The following table holds calculated values. It gives the work function and density of states near the Fermi level for 6 films with (001) faces that contain hydrogen. The calculations used PBE in Quantum ESPRESSO.

```
crystal                          film  work function (eV)  DOS within 0.2 eV of the Fermi level (states/eV per atom)
LiNiH2(001)    7 Å, Li at the surface                2.82                                                      0.296
Li2Ni3H5(001)  9 Å, Li at the surface                2.86                                                      0.319
VNiH2(001)      7 Å, V at the surface                4.13                                                      0.685
V2Ni3H5(001)    9 Å, V at the surface                4.14                                                      0.693
CoNiH2(001)    7 Å, Co at the surface                4.73                                                      0.891
Co2Ni3H5(001)  9 Å, Co at the surface                4.76                                                      0.782
```

No crystal in the table has a density of states near the Fermi level above that of CoNiH2(001), which is 0.891 states/eV per atom. None has a density of states near the Fermi level below that of LiNiH2(001), which is 0.296 states/eV per atom. Crystals with a larger work function mostly have a higher density of states near the Fermi level as well. Co2Ni3H5(001) and CoNiH2(001) form an exception. Co2Ni3H5(001) has the larger work function of the two, with 4.76 eV against 4.73 eV. Its density of states near the Fermi level, however, is lower, with 0.782 states/eV per atom against 0.891 states/eV per atom.